The volume per atom and band gap shown here were calculated for 18 crystals that contain zirconium with VASP 6.6.1 at the PBEsol+U level. Unlike the other values, the mean atomic mass comes directly from the formula.

| crystal | volume per atom (Å³) | mean atomic mass (u) | band gap (eV) |
|---|---|---|---|
| ZrTi3O8 (P-42m) | 10.10 | 30.23 | 2.766 |
| ZrTiO4 (P-4m2) | 10.47 | 33.85 | 2.827 |
| BaZrAl2O6 (R32) | 10.74 | 37.85 | 3.074 |
| Sr2ZrTiO6 (Fm-3m) | 13.01 | 41.03 | 2.660 |
| Sr2ZrTiO6 (P4/mmm) | 13.06 | 41.03 | 2.593 |
| ZrO2 (fluorite) | 10.84 | 41.07 | 3.317 |
| ZrHfTi2O8 (P422) | 10.42 | 41.12 | 3.195 |
| ZrHfTiGeO8 (P222) | 10.32 | 43.18 | 3.087 |
| ZrTiS4 (P-4m2) | 19.04 | 44.56 | 0.530 |
| SrZrO3 (I4/mcm) | 13.74 | 45.37 | 3.684 |
| SrZr3O6 (P4/mmm) | 13.72 | 45.73 | 0.000 |
| BaSrZrTiO6 (F-43m) | 13.36 | 46.00 | 2.718 |
| Ba2ZrTiO6 (Amm2) | 13.90 | 50.97 | 2.488 |
| Ba2ZrTiO6 (Fm-3m) | 13.78 | 50.97 | 2.608 |
| ZrHf2TiO8 (P-42m) | 10.61 | 52.01 | 3.627 |
| ZrHf3O8 (P-42m) | 10.85 | 62.89 | 4.358 |
| ZrTiSe4 (P-4m2) | 22.25 | 75.83 | 0.162 |
| LuZrHf2 (Pmm2) | 22.86 | 155.79 | 0.000 |

Volume per atom and band gap mostly change in opposite directions, with larger volumes per atom going along with smaller band gaps. SrZrO3 and ZrTi3O8 go against this. SrZrO3 has the larger volume per atom (13.74 Å³ against 10.10 Å³), yet its band gap, 3.684 eV, is larger than that of ZrTi3O8, 2.766 eV. The tendency likewise fails for ZrHf3O8 and ZrHfTiGeO8. With 10.85 Å³ against 10.32 Å³, ZrHf3O8 has the larger volume per atom, while its band gap (4.358 eV) is larger than that of ZrHfTiGeO8 (3.087 eV). SrZr3O6 and Ba2ZrTiO6 (Amm2) have nearly the same volume per atom (13.72 Å³ and 13.90 Å³) but clearly different band gaps (0.000 eV and 2.488 eV).